Computed minimum direct gaps for crystals that contain zinc

I calculated the minimum direct gaps of 10 crystals that contain zinc with LDA (VWN), running FLEUR, and set out the values in the table below. The geometries come from an earlier relaxation with PBE. The mean atomic mass is derived from the formula of each crystal and not from the calculations.

| crystal | mean atomic mass (u) | minimum direct gap (eV) |
|---|---|---|
| Mg3ZnO4 (R-3m) | 25.3 | 3.1 |
| ZnBeS2 (I-42d) | 34.6 | 3.0 |
| MgZnGa4O8 (F-43m) | 35.5 | 2.7 |
| MgZn3O4 (Amm2) | 35.6 | 1.2 |
| Sr2ZnMoO6 (Fm-3m) | 43.3 | 2.3 |
| Zn5CdS6 (P3m1) | 52.6 | 1.3 |
| MgZnSe2 (P3m1) | 61.9 | 1.3 |
| MgZnTe2 (P-4m2) | 86.2 | 1.3 |
| MgZnTe2 (P3m1) | 86.2 | 1.0 |
| La2ZnP2Te (P-6m2) | 88.8 | 1.5 |

I find that minimum direct gap and mean atomic mass tend to move in opposite directions: where the minimum direct gap is larger, the mean atomic mass is usually lower. A counterexample: La2ZnP2Te (minimum direct gap 1.5 eV, mean atomic mass 88.8 u) and MgZn3O4 (minimum direct gap 1.2 eV, mean atomic mass 35.6 u). The minimum direct gap of La2ZnP2Te is larger, yet its mean atomic mass is higher.